Computed mean nearest-neighbour distance, density of states near the Fermi level, formation energy and density for selected crystals that contain nitrogen

In the table, 10 crystals that contain nitrogen appear with their mean nearest-neighbour distance, density of states near the Fermi level, formation energy and density. Each value was calculated with r2SCAN in VASP.

```
crystal            mean nearest-neighbour distance (Å)  DOS within 0.2 eV of the Fermi level (states/eV per atom)  formation energy (eV/atom)  density (g/cm³)
B3SbN4 (P-43m)                                    1.74                                                       0.36                        0.35              5.2
Sr2Tl2PN (Pmmm)                                   2.59                                                       0.46                       -0.18              6.2
Zr2TiMoN2 (Amm2)                                  2.12                                                       0.53                       -1.18              7.0
ZrNb2N3 (P-3m1)                                   2.23                                                       0.43                       -1.43              7.9
GaAuBrN (R3m)                                     2.35                                                       0.32                        0.14              8.4
TiMo3N2 (Imm2)                                    2.09                                                       0.35                       -0.69              8.4
Zr3Hf2N5 (I4/mmm)                                 2.26                                                       0.31                       -1.99              9.8
Hf2TiCN2 (P-3m1)                                  2.23                                                       0.33                       -1.72             11.0
Ta3Nb3C2N (P3)                                    2.17                                                       0.32                       -0.80             11.5
Pt2IN (P-4m2)                                     2.23                                                       0.37                        0.61             11.7
```

In this set, the formation energy ranged from -1.99 eV/atom for Zr3Hf2N5 to 0.61 eV/atom for Pt2IN. We found no clear connection between formation energy and density of states near the Fermi level among these crystals. Averaged over the 3 crystals that contain zirconium, the formation energy was -1.53 eV/atom. The remaining crystals averaged -0.33 eV/atom.